### Formation energy, density, electron–phonon coupling constant and phonon-limited resistivity at 300 K for crystals that contain ruthenium

Covered here: 9 crystals that contain ruthenium, each with its formation energy, density, electron–phonon coupling constant and phonon-limited resistivity at 300 K as calculated by r2SCAN in the unnamed plane-wave code.

```
crystal	structure	formation energy (eV/atom)	density (g/cm³)	electron–phonon coupling λ	resistivity from phonons at 300 K (μΩ cm)
CuRu3	P4/mmm	0.239	11.589	0.88	20.9
NiRu2	P-62m	0.134	11.458	0.54	25.8
V7Ru	Im-3m	-0.185	7.210	1.33	35.5
NbPtIrRu	P4mm	-0.234	15.887	0.43	16.9
AlRu	WC type	-0.515	7.692	0.32	3.9
Al3NiCuRu	P3m1	-0.553	6.647	0.52	17.2
Ti3Ru2Mo	P4/mmm	-0.581	8.238	0.43	14.0
Ti5Ru3	P4/mmm	-0.649	7.535	0.31	20.0
Al3RhRu2	Cmmm	-0.896	8.078	0.29	8.1
```

At 1.33, the electron–phonon coupling constant of V7Ru is the largest listed. Al3RhRu2 sits at the other end with 0.29. Formation energy and electron–phonon coupling constant tend to rise together here: where the formation energy is higher, the electron–phonon coupling constant is usually larger too. For NbPtIrRu (formation energy -0.234 eV/atom, electron–phonon coupling constant 0.43) and Al3NiCuRu (formation energy -0.553 eV/atom, electron–phonon coupling constant 0.52), the tendency fails: the higher formation energy belongs to NbPtIrRu, yet its electron–phonon coupling constant is smaller.